**Calculated distance to the site's neighbours, maximum gap near the Fermi level and change in volume per atom for point defects in crystals that contain lead**

The table below lists the distance to the site's neighbours, maximum gap near the Fermi level and change in volume per atom of 9 point defects in crystals that contain lead, all calculated with PBEsol in the unnamed plane-wave code.

\begin{tabular}{lrrrrr}
\hline
crystal & crystal structure & defect & mean distance to neighbours (Å) & max. gap near the Fermi level (eV) & change in volume (\%) \\
\hline
Sn2Pb4Te5Se & P3m1 & Ag-doped, cell of 36 atoms & 3.0337 & 0.399 & -2.02 \\
MgPb5Se4S2 & C2/m & In-doped, cell of 48 atoms & 2.9952 & 0.406 & -0.53 \\
ZrTi2Pb3O9 & Pm & Tl-doped, cell of 30 atoms & 2.7142 & 1.727 & -0.39 \\
PbSe & rock salt & 3.7\% Hf & 2.7115 & 0.446 & -0.85 \\
WPbO4 & I4\_1/a & Cl-doped, cell of 24 atoms & 2.3667 & 2.435 & 4.73 \\
ScTaPb2O6 & Amm2 & Bi-doped, cell of 30 atoms & 2.2818 & 2.288 & -0.87 \\
MgPbO3 & R3c & Cu-doped, cell of 40 atoms & 2.0829 & 0.595 & -0.11 \\
PbTiO3 & P4mm & Se-doped, cell of 40 atoms & 2.0059 & 2.027 & 3.76 \\
HfTiPb2O6 & Pmm2 & Nb-doped, cell of 40 atoms & 1.9743 & 2.367 & 0.81 \\
\hline
\end{tabular}

The maximum gap near the Fermi level runs from 0.399 eV for Ag-doped Sn2Pb4Te5Se up to 2.435 eV for Cl-doped WPbO4. Maximum gap near the Fermi level and distance to the site's neighbours tend to move in opposite directions here. The crystals with a larger maximum gap near the Fermi level mostly show a smaller distance to the site's neighbours. Cl-doped WPbO4 and Se-doped PbTiO3 go against this. Cl-doped WPbO4 has the larger maximum gap near the Fermi level of the two (2.435 eV against 2.027 eV), yet its distance to the site's neighbours is larger: 2.3667 Å against 2.0059 Å. For the 3 crystals that contain selenium, the maximum gap near the Fermi level averages 0.417 eV. The others average 1.907 eV.